# Computed mean nearest-neighbour distance and work function of some films with (001) faces

For 19 films with (001) faces, the following table gives the mean nearest-neighbour distance and work function. All values were calculated with PBEsol, using GPAW.

```
crystal          crystal structure                     film  mean nearest-neighbour distance (Å)  work function (eV)
SrCaCuO3(001)                    –  12 Å, Sr at the surface                               2.0827                2.08
BaPb(001)                     Cmcm                   12.0 Å                               3.3444                2.97
MgMn2AlGe2(001)                  –  12 Å, Mg at the surface                               2.5469                3.68
Ti2C(001)                    Fd-3m                    6.4 Å                               2.0663                3.88
ZnIn4(001)                       –  13 Å, Zn at the surface                               2.8814                3.96
Si2C(001)                    Fd-3m                   10.1 Å                               2.0063                4.05
Al12Mo(001)                   Im-3                    7.5 Å                               2.6748                4.12
W2Mo5(001)                       –   11 Å, W at the surface                               2.6542                4.26
TiTaSi4(001)                  P2/c                    8.3 Å                               2.5086                4.29
MoB(001)                      Cmcm                    4.6 Å                               2.0091                4.32
TaW3Si8(001)                  C2/m                    7.9 Å                               2.5373                4.36
Al4NiCu(001)                     –  13 Å, Ni at the surface                               2.5276                4.44
Al(001)                        fcc                    4.0 Å                               2.8418                4.49
TiSi2(001)                    Cmcm                    5.3 Å                               2.4800                4.53
WMo(001)                      Imma                    4.4 Å                               2.5614                4.56
Nb2Ag(001)                       –  10 Å, Ag at the surface                               2.8228                4.56
RhGe(001)                    P2_13                    4.9 Å                               2.4657                4.56
NiPdSi2(001)                P2_1/m                   11.7 Å                               2.3096                4.60
RhRu2(001)                    Cmcm                    8.5 Å                               2.5742                5.22
```

The work function ranges from 2.08 eV for SrCaCuO3(001) to 5.22 eV for RhRu2(001). There is no obvious connection here between mean nearest-neighbour distance and work function. A similar mean nearest-neighbour distance does not mean a similar work function. For MgMn2AlGe2(001) the values are 2.5469 Å and 3.68 eV, for RhRu2(001) they are 2.5742 Å and 5.22 eV.